This table lists the elastic constant C33 and lattice parameter a of 8 crystals of space group P3, as calculated with MACE-MPA-0 in MACE 0.3.16.

| crystal | C33 (GPa) | a (Å) |
|---|---|---|
| Na6S5O | 51.41 | 7.57 |
| Tl2SnBiAsS6 | 29.35 | 6.81 |
| Hf3Ru3BiAs2 | 216.08 | 6.78 |
| Na2SnBiAsS6 | 36.40 | 6.73 |
| Si9Sn2C | 126.32 | 6.71 |
| Ta2RuN3 | 371.07 | 5.10 |
| Ta2WN3 | 398.28 | 5.07 |
| Ta2VN3 | 470.96 | 5.05 |

As a rule, a larger lattice parameter a goes with a lower elastic constant C33 in this table, though not in every case. Compared with Tl2SnBiAsS6, Na6S5O has the larger lattice parameter a (7.57 Å against 6.81 Å), yet its elastic constant C33, at 51.41 GPa against 29.35 GPa, is higher. Of the crystals in the table, 3 contain tantalum. Their mean elastic constant C33 is 413.44 GPa, while the remaining ones average 91.91 GPa. Of all entries, Ta2VN3 has the highest elastic constant C33, at 470.96 GPa, and Tl2SnBiAsS6 the lowest, at 29.35 GPa.